# Mean nearest-neighbour distance, surface energy and electron affinity for a set of films with (100) faces

The table below lists the mean nearest-neighbour distance, surface energy and electron affinity of 9 films with (100) faces, as calculated with PBEsol in Quantum ESPRESSO.

```
crystal	crystal structure	film	mean nearest-neighbour distance (Å)	surface energy (J/m²)	electron affinity (eV)
Ga2O3(100)	C2/m	17.9 Å	1.8686	0.61	4.86
Mg2Ge3O8(100)	C2/m	4.9 Å	1.8819	0.88	2.01
Na3VO4(100)	I-42m	10.0 Å	1.9096	0.73	2.53
ZrHfO4(100)	Cmmm	6.8 Å	1.9886	0.87	3.39
YOF(100)	P4/nmm	3.8 Å	2.1313	0.89	1.47
LaClO(100)	P4/nmm	4.1 Å	2.4882	0.52	2.25
MgCd4Se5(100)	I-4m2	6.4 Å	2.5776	0.40	4.08
BaZrS3(100)	Pnma	14.2 Å	2.5789	0.58	4.81
Cd3Hg2Te5(100)	I-4m2	4.6 Å	2.7484	0.20	3.73
```

A larger mean nearest-neighbour distance is generally accompanied by a lower surface energy in this table. One exception is YOF(100). Its mean nearest-neighbour distance of 2.1313 Å exceeds the 1.8686 Å of Ga2O3(100), while its surface energy, at 0.89 J/m², is higher than that of Ga2O3(100), at 0.61 J/m². The largest mean nearest-neighbour distance in the table belongs to Cd3Hg2Te5(100) (2.7484 Å), the smallest to Ga2O3(100) (1.8686 Å).